### Table of maximum gap near the Fermi level and substitution energy, point defects in crystals that contain silicon

The table lists maximum gap near the Fermi level and substitution energy for 11 point defects in crystals that contain silicon. All values were calculated with r2SCAN in GPAW 26.7.0.

| crystal | crystal structure | defect | max. gap near the Fermi level (eV) | substitution energy (eV) |
|---|---|---|---|---|
| Si2N2O | Cmc2_1 | Na-doped, cell of 30 atoms | 3.974 | 9.5 |
| Si3Ge3N8 | P31c | Sb-doped, cell of 28 atoms | 1.552 | 3.8 |
| Si5GeSnC5 | R3 | P-doped, cell of 24 atoms | 1.165 | 1.3 |
| MgSiAs2 | I-42d | Te-doped, cell of 32 atoms | 1.341 | 1.2 |
| Si5SnC6 | P31m | Ge-doped, cell of 36 atoms | 2.825 | 1.2 |
| Si4Ge5Sn | I-4m2 | B-doped, cell of 30 atoms | 0.278 | 1.0 |
| SiGe5C6 | P31m | N-doped, cell of 36 atoms | 2.428 | 1.0 |
| SiGe | I-4m2 | Al-doped, cell of 30 atoms | 0.649 | 0.6 |
| Si4Ge | R3m | Sn-doped, cell of 30 atoms | 0.664 | 0.6 |
| Si3Sn | R3m | Sb-doped, cell of 28 atoms | 0.389 | 0.5 |
| Si7Ge | Pm | P-doped, cell of 32 atoms | 0.527 | 0.3 |

The maximum gap near the Fermi level is largest for Na-doped Si2N2O (3.974 eV) and smallest for B-doped Si4Ge5Sn (0.278 eV). A larger maximum gap near the Fermi level mostly goes with a higher substitution energy. N-doped SiGe5C6 does not follow this. Its maximum gap near the Fermi level is larger than that of P-doped Si5GeSnC5, 2.428 eV against 1.165 eV. Yet its substitution energy is lower: 1.0 eV against 1.3 eV. A further exception follows. Ge-doped Si5SnC6 has a larger maximum gap near the Fermi level than Sb-doped Si3Ge3N8 (2.825 eV against 1.552 eV). Its substitution energy is lower (1.2 eV against 3.8 eV). The crystals that contain germanium number 7. Their maximum gap near the Fermi level is 1.038 eV on average, against 2.132 eV for the others. Conditions: neutral defects, with atoms exchanged with the pure elements.